**Calculated density of states near the Fermi level, net spin moment per atom and degree of spin polarisation near the Fermi level of crystals of three elements**

Using CP2K with LDA, we computed density of states near the Fermi level, net spin moment per atom and degree of spin polarisation near the Fermi level for 19 crystals of three elements. The values follow. Relaxation of the structures was done earlier with PBE.

| crystal | structure | DOS within 0.2 eV of the Fermi level (states/eV per atom) | net moment per atom (μB) | degree of spin polarisation (%) |
|---|---|---|---|---|
| MnFeNi2 | I-4m2 | 0.693 | 1.9 | 36 |
| Cr3FeSi4 | R3 | 0.755 | 0.4 | 7 |
| TiVO4 | Cmmm | 0.494 | 0.2 | 98 |
| VBiO3 | P4mm | 0.460 | 0.4 | 82 |
| Mn3CoSi4 | R3 | 0.732 | 0.2 | 19 |
| FeCo2Ni | Cmmm | 0.929 | 1.7 | 69 |
| Mg4CuO5 | R-3m | 0.394 | 0.1 | 100 |
| Al2CoAg | P4/mmm | 0.361 | 0.1 | 1 |
| MnCd2Cu | P4/mmm | 0.573 | 1.0 | 49 |
| MnCrO4 | Cmmm | 0.700 | 0.4 | 16 |
| YTiO3 | P3m1 | 0.485 | 0.2 | 70 |
| Mn5FeSn2 | Amm2 | 1.101 | 1.5 | 2 |
| Mn6GeSn | P4/mmm | 1.116 | 1.8 | 25 |
| NaFe2As2 | I4/mmm | 0.787 | 0.6 | 29 |
| AlCoNi | half-Heusler | 1.557 | 0.4 | 67 |
| V3Fe3Sn2 | P-6m2 | 0.799 | 0.7 | 11 |
| Fe2CoNi | P2/m | 0.982 | 2.0 | 68 |
| Mg2Mn2N | P4/mmm | 0.793 | 1.0 | 30 |
| MnCrSi2 | P2_1 | 0.793 | 0.5 | 0 |

A larger net spin moment per atom mostly goes with a higher density of states near the Fermi level. An exception: MnFeNi2 has the larger net spin moment per atom (1.9 μB against 0.4 μB for AlCoNi) but a lower density of states near the Fermi level (0.693 states/eV per atom against 1.557 states/eV per atom). Averaged over the 4 crystals that contain nickel, the density of states near the Fermi level is 1.040 states/eV per atom. For the rest it is 0.690 states/eV per atom. Of all entries, AlCoNi has the highest density of states near the Fermi level, at 1.557 states/eV per atom, and Al2CoAg the lowest, at 0.361 states/eV per atom.